In this round I calculated effective electron mass and band gap for 12 crystals that contain indium using GPAW with PBE+D3(BJ), and I list the values here. The crystal structures used here had already been relaxed with PBEsol before I ran these calculations.

| crystal | structure | electron mass (mₑ) | band gap (eV) |
|---|---|---|---|
| Al2GaIn2As5 | C2 | 0.051 | 0.754 |
| GaIn4P5 | Imm2 | 0.066 | 0.811 |
| Al4GaInSb6 | P3m1 | 0.061 | 0.325 |
| InAlN2 | P3m1 | 0.151 | 0.999 |
| Sr6AlInN6 | P-6 | 0.193 | 0.491 |
| AlGa2InS6 | R3 | 0.114 | 0.957 |
| AlGaIn2S6 | Cm | 0.461 | 1.092 |
| GaIn3P4 | Pmm2 | 0.069 | 0.825 |
| AlGaIn2SeS3 | Pm | 0.381 | 1.208 |
| Al2GaIn3N6 | P31m | 0.127 | 0.815 |
| AlGaInN3 | Cc | 0.189 | 1.773 |
| In2S3 | Cc | 0.206 | 1.648 |

AlGaInN3 comes out with the largest band gap in the table, 1.773 eV, while the smallest band gap, 0.325 eV, belongs to Al4GaInSb6. I see a general tendency for a larger effective electron mass to go with a larger band gap. I note an exception in Sr6AlInN6 compared with AlGa2InS6: its effective electron mass is larger (0.193 mₑ versus 0.114 mₑ), while its band gap is smaller (0.491 eV versus 0.957 eV). I see a further case with AlGaIn2S6 and AlGaInN3: AlGaIn2S6 has the larger effective electron mass (0.461 mₑ, compared with 0.189 mₑ for AlGaInN3), but its band gap is smaller, at 1.092 eV against 1.773 eV. Among the crystals that contain sulfur, 4 in all, the band gap averages 1.226 eV, against 0.849 eV for the others.